Listed here are the mean nearest-neighbour distance and surface energy of 9 films with (010) faces, as obtained from PET-MAD-S 1.6 calculations run in UPET.

| crystal | crystal structure | film | mean nearest-neighbour distance (Å) | surface energy (J/m²) |
|---|---|---|---|---|
| BaGa2As2(010) | P2_1/c | 9.9 Å | 2.57 | 0.8 |
| W3MoSi8(010) | Immm | 11.8 Å | 2.55 | 2.2 |
| Al2CuRh(010) | C2/m | 4.3 Å | 2.51 | 1.8 |
| NbMoAs2(010) | P2_1/m | 6.9 Å | 2.48 | 1.7 |
| Zn2CdHgS4(010) | Cm | 9.9 Å | 2.35 | 0.3 |
| ZrHfN(010) | Cmmm | 15.4 Å | 2.23 | 2.3 |
| Al3GaS6(010) | Cm | 5.4 Å | 2.23 | 0.4 |
| TiO2(010) | Pnma | 3.7 Å | 1.82 | 0.5 |
| AlBN2(010) | Cm | 4.0 Å | 1.52 | 2.8 |

In this table, the surface energy and the mean nearest-neighbour distance show no clear relation. The mean nearest-neighbour distance ranges from 1.52 Å for AlBN2(010) to 2.57 Å for BaGa2As2(010).